### Calculated formation energy, volume per atom and density of crystals that contain zinc

The formation energy, volume per atom and density of 8 crystals that contain zinc were calculated with VASP at the PBEsol level and are collected in the table. Unlike the other columns, the mean atomic mass comes straight from the formula rather than from the calculations. These calculations say nothing about whether every crystal here can be made, and some are known only on paper.

| crystal | structure | formation energy (eV/atom) | mean atomic mass (u) | volume per atom (Å³) | density (g/cm³) |
|---|---|---|---|---|---|
| Mg5ZnO6 | P-6m2 | -2.5383 | 23.57 | 11.100 | 3.5 |
| ZnGe4S5 | I4/mmm | -0.3185 | 51.62 | 18.516 | 4.6 |
| Mg2ZnTeSe2 | Immm | -0.8116 | 66.59 | 21.330 | 5.2 |
| Zn4CdO5 | Cm | -1.3779 | 45.39 | 12.601 | 6.0 |
| ZnCdSn4O10 | Amm2 | -1.5847 | 50.79 | 13.706 | 6.2 |
| La6ZnSnC2 | P4/mmm | -0.2696 | 104.16 | 26.971 | 6.4 |
| Y2Zn17 | R-3m | -0.2592 | 67.86 | 15.197 | 7.4 |
| ZnNiAuPd | F-43m | -0.1993 | 106.87 | 13.697 | 13.0 |

The formation energy generally follows the mean atomic mass: where one is higher, the other is usually higher. Not every pair fits. Mg2ZnTeSe2 has a mean atomic mass of 66.59 u and ZnGe4S5 one of 51.62 u, yet the formation energy of Mg2ZnTeSe2 (-0.8116 eV/atom) is lower than that of ZnGe4S5 (-0.3185 eV/atom). ZnGe4S5 and ZnCdSn4O10 are close in mean atomic mass, 51.62 u against 50.79 u, but not in formation energy, -0.3185 eV/atom against -1.5847 eV/atom. Of the crystals listed, 3 contain oxygen. Their mean formation energy is -1.8336 eV/atom, compared with -0.3716 eV/atom for the rest. At the top end, ZnNiAuPd reaches a formation energy of -0.1993 eV/atom, and at the bottom end Mg5ZnO6 has -2.5383 eV/atom.